Calculated lattice parameter a and formation energy of crystals of space group P4mm that contain nitrogen

The table below gives the lattice parameter a and formation energy of 7 crystals of space group P4mm that contain nitrogen. All values come from PBEsol calculations carried out in VASP.

| crystal | a (Å) | formation energy (eV/atom) |
|---|---|---|
| In3Au3Bi2N2 | 4.366 | 0.459 |
| In3Ag3Bi2N2 | 4.402 | 0.414 |
| In3Cu3Bi2N2 | 4.219 | 0.379 |
| TaGaPb2N4 | 3.900 | -0.176 |
| ScAl2InN4 | 3.099 | -1.041 |
| Ta3Nb3CN5 | 3.075 | -1.094 |
| Hf3Nb3CN5 | 3.148 | -1.472 |

Crystals with a higher formation energy mostly have a larger lattice parameter a as well. In3Au3Bi2N2 and In3Ag3Bi2N2 depart from the trend. With a formation energy of 0.459 eV/atom, In3Au3Bi2N2 exceeds In3Ag3Bi2N2 (0.414 eV/atom), yet the lattice parameter a of In3Au3Bi2N2, 4.366 Å, is smaller than that of In3Ag3Bi2N2, 4.402 Å. In the series In3Cu3Bi2N2 4.219 Å, In3Ag3Bi2N2 4.402 Å, In3Au3Bi2N2 4.366 Å, one element descends its group, and the lattice parameter a rises at some steps and falls at others. The lattice parameter a spans a range from 3.075 Å for Ta3Nb3CN5 to 4.402 Å for In3Ag3Bi2N2.